Computed values of work function and mean nearest-neighbour distance: films that contain hafnium

Values of work function and mean nearest-neighbour distance are given for 14 films that contain hafnium. All were calculated with PBEsol in VASP 6.6.1.

```
crystal           crystal structure                     film  work function (eV)  mean nearest-neighbour distance (Å)
Hf4CN(100)                     Cmmm                   11.3 Å                3.62                                2.214
HfNbC2(110)                  P4/mmm                    4.5 Å                3.29                                2.184
HfMoN2(11-20)                 P-6m2                    9.0 Å                2.95                                2.040
Hf2Au(001)                   I4/mmm                   17.3 Å                4.12                                2.920
Zr3Hf(0001)                P6_3/mmc                    7.6 Å                4.36                                3.053
ZrHfN2(010)                    Pmmn                    6.8 Å                2.26                                2.188
HfTa(11-20)                    R-3m                    6.1 Å                3.42                                2.808
ZrHfZn(110)                    I4mm                   11.4 Å                4.24                                2.819
Hf2SeN2(10-11)                P-3m1                    8.4 Å                3.44                                2.185
HfTa2Pt2Si4(001)                  –  13 Å, Pt at the surface                4.93                                2.601
HfTaC2(11-20)                  R-3m                    6.4 Å                3.82                                2.110
HfSe(11-20)                 WC type                    3.5 Å                4.24                                2.703
HfTi4N5(010)                   Immm                    6.4 Å                2.78                                2.069
ZrHfCN(11-20)                   R3m                    8.1 Å                3.23                                2.182
```

The table shows a tendency for the work function to be larger in crystals whose mean nearest-neighbour distance is larger. An exception is Hf2Au(001): its mean nearest-neighbour distance is larger than that of HfTa2Pt2Si4(001) (2.920 Å against 2.601 Å), but its work function is smaller (4.12 eV against 4.93 eV).